## Computed outward shift of the neighbours and defect formation energy for a set of palladium vacancies

We begin with a table of 11 palladium vacancies. It shows the outward shift of the neighbours and defect formation energy of each crystal, calculated in UPET 0.3.1 with PET-MAD-S 1.6.

```
crystal	crystal structure	defect	mean outward shift of neighbours (Å)	defect formation energy (eV)
PdPt3Si4	Pm	Pd vacancy, cell of 31 atoms	-0.095	1.85
Mg4Pd3	R-3	Pd vacancy, cell of 27 atoms	-0.002	0.24
PdPt3Si2	Amm2	Pd vacancy (site 1 of 2), cell of 35 atoms	-0.012	0.83
LaPd2As2	I4/mmm	Pd vacancy, cell of 24 atoms	-0.114	0.46
Pd2Te3	R-3	Pd vacancy (8-fold site), cell of 39 atoms	-0.049	0.50
Al3Pd2	P-3m1	Pd vacancy, cell of 29 atoms	-0.028	0.77
LiPd2Sn	Heusler	Pd vacancy, cell of 31 atoms	-0.059	1.03
LaScPd6	P4/mmm	Pd vacancy (next to 8 Pd and 4 Sc), cell of 31 atoms	-0.029	2.00
ScPd7As2	I4/mmm	Pd vacancy (10-fold site), cell of 29 atoms	-0.023	0.81
LiPd	WC type	Pd vacancy, cell of 35 atoms	-0.022	0.90
CaPd2As2	I4/mmm	Pd vacancy, cell of 24 atoms	-0.121	0.41
```

The outward shift of the neighbours ranges from −0.121 Å for the Pd vacancy in CaPd2As2 to −0.002 Å for the Pd vacancy in Mg4Pd3. We find no clear connection between defect formation energy and outward shift of the neighbours among these crystals. In what follows, the defects carry no charge. Their energies assume that atoms are exchanged with the pure elements.